In this exercise we work with 10 crystals of three elements, whose effective hole mass and band gap were computed at the GLLB-SC level in GPAW. All geometries come from an earlier relaxation with PBE. Only the mean atomic mass was obtained without calculation, simply from the formula.

| crystal | hole mass (mₑ) | mean atomic mass (u) | band gap (eV) |
|---|---|---|---|
| Hf3Si3N8 (R3) | 2.6 | 52 | 4.9 |
| TiSiO4 (I4_1md) | 2.2 | 23 | 3.7 |
| ZnCO3 (R-3c) | 2.1 | 25 | 6.2 |
| TiSi3O8 (Immm) | 2.1 | 22 | 4.0 |
| HfSnO4 (P-42_1m) | 1.5 | 60 | 4.7 |
| SiPbO3 (cubic perovskite) | 0.6 | 57 | 3.2 |
| MgSiAs2 (Pna2_1) | 0.3 | 51 | 2.5 |
| Al2GaP3 (Cc) | 0.3 | 36 | 2.8 |
| GaAlP2 (R3m) | 0.3 | 40 | 2.7 |
| GeSnC2 (P6_3mc) | 0.3 | 54 | 1.7 |

Next, set effective hole mass against band gap. On the whole, the crystals with a larger effective hole mass are those with a larger band gap. Compare TiSiO4 with HfSnO4. With 2.2 mₑ against 1.5 mₑ, TiSiO4 has the larger effective hole mass, and still its band gap is smaller: 3.7 eV against 4.7 eV. Of all entries, ZnCO3 shows the largest band gap (6.2 eV), while GeSnC2 shows the smallest (1.7 eV).